Films that contain phosphorus: electron affinity and band gap

Here we give calculated electron affinity and band gap for 10 films that contain phosphorus. All values come from HSE06 runs in VASP 6.6.1.

```
crystal        crystal structure    film  electron affinity (eV)  band gap (eV)
AlInP2(110)                I-42d   8.0 Å                   3.818           2.20
KZnP(11-20)             P6_3/mmc   8.1 Å                   2.104           2.07
Ga2In3P5(100)              I-4m2   8.0 Å                   3.729           1.90
Ca2PN3(001)                 Cmce  11.2 Å                   1.252           3.46
Sr2ZnAsP(110)             Cmc2_1  12.2 Å                   1.719           1.26
ZnAlPS(11-20)                R3m  13.4 Å                   3.718           2.63
BaAgP(11-20)            P6_3/mmc  11.1 Å                   2.813           0.83
Al2AsP(100)               Pmn2_1   5.9 Å                   4.234           1.89
Sr2ZnBiP(010)             P2_1/m   4.5 Å                   2.705           1.62
Ba4P2O(110)                 Cmce  16.2 Å                   1.312           1.50
```

Of all entries, Ca2PN3(001) has the largest band gap, at 3.46 eV, and BaAgP(11-20) the smallest, at 0.83 eV. Within this set, band gap and electron affinity appear unrelated.